Crystals that contain carbon: density of states near the Fermi level, minimum optical phonon frequency and mean nearest-neighbour distance

We consider 13 crystals that contain carbon. Their density of states near the Fermi level, minimum optical phonon frequency and mean nearest-neighbour distance, given in the table, are results of optB88-vdW calculations carried out in CP2K 2026.2. The mean atomic mass is given for reference. It is determined by the formula rather than by the calculations.

```
crystal,structure,DOS within 0.2 eV of the Fermi level (states/eV per atom),mean atomic mass (u),min. optical phonon at Γ (cm⁻¹),mean nearest-neighbour distance (Å)
Ti3AuC,Pm-3m,0.542,71,121.4,2.261
YC2,I4/mmm,0.252,38,329.4,1.676
Si4GeC3,P-43m,0.104,28,218.3,2.010
LuC2,I4/mmm,0.230,66,318.3,1.655
NbC,WC type,0.832,52,471.9,2.287
HfWCN,P4/mmm,0.521,97,93.5,2.187
GeSn2C,P-4m2,0.141,81,78.6,2.406
GePb2C,P-4m2,0.357,125,48.6,2.509
TaNbC2,P-6m2,0.400,74,149.1,2.240
Ti3TlC,Pm-3m,0.871,72,139.2,2.307
Si2GeC,Pmm2,0.057,35,166.9,2.109
ZrHfCN,P3m1,0.310,74,154.9,2.295
Ta2CN,P-6m2,0.517,97,123.5,2.244
```

- Among these crystals, NbC has the highest minimum optical phonon frequency and GePb2C the lowest.
- In most cases, the crystals whose minimum optical phonon frequency is higher are those whose mean atomic mass is lower.
- Consider, as a counterexample, NbC and Si4GeC3. The minimum optical phonon frequency is 471.9 cm⁻¹ for NbC and 218.3 cm⁻¹ for Si4GeC3, whereas the mean atomic mass is 52 u and 28 u, so the mean atomic mass of NbC is higher despite its higher minimum optical phonon frequency.